Volume per atom, density, band gap and effective hole mass of crystals of space group Pm that contain sulfur

This table holds the calculated volume per atom, density, band gap and effective hole mass of 16 crystals of space group Pm that contain sulfur. The calculations were done in VASP 6.6.1 at the PBE level.

| crystal | volume per atom (Å³) | density (g/cm³) | band gap (eV) | hole mass (mₑ) |
|---|---|---|---|---|
| Pb8Te3Se3S2 | 38.5 | 6.314 | 0.751 | 0.5 |
| Pb2TeS | 33.2 | 7.178 | 0.536 | 0.2 |
| Cd2Pb2Te2SeS | 32.7 | 6.373 | 0.324 | 0.2 |
| Cd8Te3Se2S3 | 30.6 | 5.208 | 0.381 | 0.2 |
| Cd3PbSe2S2 | 30.3 | 5.247 | 0.768 | 0.9 |
| Al4Te2SeS | 29.1 | 3.377 | 1.477 | 1.4 |
| Mg4TeSe2S | 27.5 | 3.127 | 1.831 | 0.5 |
| Ga4TeSeS2 | 27.1 | 4.206 | 1.008 | 0.8 |
| Ba7SrZn4S12 | 27.0 | 4.340 | 2.133 | 0.7 |
| BaSr7Zn4S12 | 24.5 | 3.949 | 2.359 | 0.7 |
| Mg3Zn5Se7S | 24.3 | 4.198 | 1.599 | 0.3 |
| Zn2Cd2SeS3 | 23.9 | 4.609 | 0.870 | 0.3 |
| Zn7HgSe4S4 | 22.7 | 5.049 | 1.011 | 0.3 |
| Mn2ZnCdS4 | 22.6 | 3.824 | 0.543 | 0.4 |
| KNaH2S2 | 21.7 | 1.638 | 2.888 | 1.0 |
| ZrSi4Sn3S2O14 | 13.3 | 4.422 | 1.145 | 1.3 |

In most cases, the crystal with the larger band gap has the lower density. An exception: Zn7HgSe4S4 has a band gap of 1.011 eV and Mn2ZnCdS4 one of 0.543 eV, so the band gap of Zn7HgSe4S4 is larger. Even so, the density of Zn7HgSe4S4 (5.049 g/cm³) is higher than that of Mn2ZnCdS4 (3.824 g/cm³). Compare Ba7SrZn4S12 with Al4Te2SeS as well: with 2.133 eV against 1.477 eV, Ba7SrZn4S12 has the larger band gap, but with 4.340 g/cm³ against 3.377 g/cm³, its density is higher. Pb2TeS has a band gap of 0.536 eV and Mn2ZnCdS4 one of 0.543 eV, nearly the same. The density, however, comes out as 7.178 g/cm³ for Pb2TeS and 3.824 g/cm³ for Mn2ZnCdS4. Among the entries, 4 crystals contain lead. Their density averages 6.278 g/cm³, and that of the other crystals 3.996 g/cm³.